## Table of band gap, surface energy and work function: films that contain tellurium

This page collects calculated values of band gap, surface energy and work function for 12 films that contain tellurium. All calculations were carried out in GPAW with PBEsol.

```
crystal,crystal structure,film,band gap (eV),surface energy (J/m²),work function (eV)
ZnCrTe2(11-20),R-3m,5.9 Å,0.000,0.65,4.39
MnTe(110),rock salt,9.9 Å,0.000,0.64,4.03
CrGeTe2(001),Pnnm,6.1 Å,0.000,0.60,4.51
NbTe4(110),P4/mcc,9.2 Å,0.000,0.22,4.11
GaInTe2(11-20),R-3m,6.3 Å,0.000,0.42,4.41
Pt2Te3Se(010),Cm,4.0 Å,0.000,0.65,4.23
FeTe(11-20),NiAs type,8.0 Å,0.000,0.96,4.59
Ag6TeO6(11-20),R-3,5.1 Å,0.000,0.52,5.04
Pd3PtTe4(10-10),P-3m1,7.2 Å,0.000,0.51,4.71
Ta2NbTe6(010),C2/m,7.2 Å,0.000,0.76,4.87
NiTeSe(11-20),P3m1,5.6 Å,0.000,0.78,4.94
PdTe2(001),Pa-3,13.1 Å,0.000,0.40,4.62
```

The highest surface energy in the table belongs to FeTe(11-20) (0.96 J/m²), and the lowest to NbTe4(110) (0.22 J/m²). No clear relation between the surface energy and the work function is apparent in this table.